What follows is a table of net spin moments per atom for 8 crystals that contain palladium, computed with VASP at the PBE level. Structural relaxation was done in a separate, earlier step with PBEsol, and the values here were computed on the resulting structures. The mean atomic mass listed here follows from the formula and is therefore independent of the calculations.

| crystal | structure | mean atomic mass (u) | net moment per atom (μB) |
|---|---|---|---|
| Fe2CoNi4Pd | Pmmm | 64.0 | 1.279 |
| Fe3Co3NiPd2 | P31m | 68.4 | 1.580 |
| Co3Pd3Si2Ge | P-6 | 69.4 | 0.211 |
| Co3Pd | P-6m2 | 70.8 | 1.340 |
| Ni8Pd3Pt | C2/m | 82.0 | 0.543 |
| LaFePdGe2 | F222 | 89.3 | 0.000 |
| Mn2PdIr | C2/m | 102.1 | 0.000 |
| FePdSn4 | I422 | 106.2 | 0.191 |

A close match in mean atomic mass does not imply a close match in net spin moment per atom, as the comparison of Fe3Co3NiPd2 and Co3Pd3Si2Ge shows: their mean atomic masses are 68.4 u and 69.4 u, their net spin moments per atom 1.580 μB and 0.211 μB. The mean atomic masses and net spin moments per atom in the table broadly move in opposite directions, so that a crystal with a higher mean atomic mass usually has a smaller net spin moment per atom. An example that runs the other way is FePdSn4, whose mean atomic mass of 106.2 u is higher than the 89.3 u of LaFePdGe2, while its net spin moment per atom, 0.191 μB, is larger than the 0.000 μB found for LaFePdGe2. The mean net spin moment per atom is 1.103 μB among the 4 crystals that contain cobalt and 0.183 μB among the rest.